## Change in volume per atom and distance to the site's neighbours of point defects in crystals that contain sulfur

For 17 point defects in crystals that contain sulfur, the change in volume per atom and distance to the site's neighbours were obtained from r2SCAN calculations carried out with the unnamed code, and the results are collected in the following table.

\begin{tabular}{lrrrr}
\hline
crystal & crystal structure & defect & change in volume (\%) & mean distance to neighbours (Å) \\
\hline
CsCSN & Pnma & Ga-doped, cell of 32 atoms & 2.2 & 1.7776 \\
Zn3Hg2S5 & R3m & P-doped, cell of 30 atoms & -0.1 & 2.3217 \\
AlGaCu2S4 & I-42m & 10\% Zn & 1.6 & 2.3303 \\
Ge2Se3S & C2 & 4.17\% As & -0.4 & 2.4381 \\
TiS2 & I4\_1/amd & Nb-doped, cell of 24 atoms & 0.4 & 2.4576 \\
ZnS & wurtzite & Nb-doped, cell of 36 atoms & 1.4 & 2.4689 \\
Zn2SeS & R3m & Mg-doped, cell of 28 atoms & 1.1 & 2.4835 \\
CaCu2S2 & P-3m1 & Se-doped, cell of 45 atoms & 0.8 & 2.4960 \\
Ir3S8 & R-3 & Cl-doped, cell of 33 atoms & 0.9 & 2.5045 \\
In2S3 & R-3c & Fe-doped, cell of 40 atoms & -1.2 & 2.5117 \\
ScIn3S6 & R3 & Ga-doped, cell of 40 atoms & -1.1 & 2.5326 \\
Ga2S3 & Cc & Sb-doped, cell of 40 atoms & 2.1 & 2.5945 \\
Zn5Cd2Se2S5 & R3m & 12.5\% Sb & 0.8 & 2.6119 \\
LuS & rock salt & Zr-doped, cell of 32 atoms & -0.4 & 2.6840 \\
NbPbS2 & P6\_3/mmc & Te-doped, cell of 32 atoms & 2.0 & 2.7465 \\
PbS & rock salt & 12.5\% Mg & -3.9 & 2.7929 \\
Ga2TeS2 & I4\_1md & Cl-doped, cell of 30 atoms & 1.5 & 2.8744 \\
\hline
\end{tabular}

Of all the entries, Ga-doped CsCSN shows the largest change in volume per atom (2.2 %) and PbS with 12.5% Mg the smallest (−3.9 %). Knowing the distance to the site's neighbours of a crystal in the table gives little indication of its change in volume per atom. Nb-doped ZnS and Fe-doped In2S3 have nearly the same distance to the site's neighbours, 2.4689 Å and 2.5117 Å, yet their changes in volume per atom differ clearly, at 1.4 % and −1.2 %.